This section records the surface energy, mean nearest-neighbour distance and maximum atomic spin moment calculated for 12 films with (001) faces. All values came from PBE calculations carried out in the unnamed plane-wave code.

| crystal | crystal structure | film | surface energy (J/m²) | mean nearest-neighbour distance (Å) | max. spin moment of an atom (μB) |
|---|---|---|---|---|---|
| VO2(001) | C2/m | 18.5 Å | 0.36 | 1.81 | 0.97 |
| TiV3O8(001) | Immm | 9.8 Å | 0.37 | 1.87 | 1.15 |
| Fe2TeO6(001) | P4_2/mnm | 9.0 Å | 0.85 | 1.89 | 3.44 |
| Ba2MnO3(001) | C2/c | 19.0 Å | 0.59 | 2.21 | 3.68 |
| FeNi(001) | Cccm | 3.7 Å | 2.25 | 2.36 | 2.92 |
| FeGe(001) | P2_13 | 9.3 Å | 1.31 | 2.39 | 2.05 |
| NbCrP(001) | Pnma | 3.7 Å | 2.36 | 2.40 | 0.36 |
| Ni(001) | fcc | 5.3 Å | 2.25 | 2.45 | 0.78 |
| Fe(001) | bcc | 8.5 Å | 2.58 | 2.46 | 2.95 |
| Fe3Ni2(001) | C2/m | 16.5 Å | 2.29 | 2.46 | 2.74 |
| Ni3Pt2(001) | C2/m | 4.2 Å | 2.10 | 2.51 | 0.94 |
| Mn2Ru3(001) | Immm | 6.6 Å | 2.66 | 2.54 | 2.24 |

No crystal in the table exceeded Mn2Ru3(001) in surface energy (2.66 J/m²), and none fell below VO2(001) (0.36 J/m²). A higher surface energy was usually found in the crystals whose mean nearest-neighbour distance was larger. One exception was Ni3Pt2(001), whose mean nearest-neighbour distance of 2.51 Å was larger than the 2.40 Å of NbCrP(001), while its surface energy, 2.10 J/m², was lower than that of NbCrP(001), 2.36 J/m². The crystals FeGe(001) and NbCrP(001) had nearly the same mean nearest-neighbour distance (2.39 Å and 2.40 Å) but clearly different values of surface energy (1.31 J/m² and 2.36 J/m²). Splitting the table gave a mean surface energy of 0.54 J/m² for the 4 crystals that contain oxygen and of 2.23 J/m² for the others.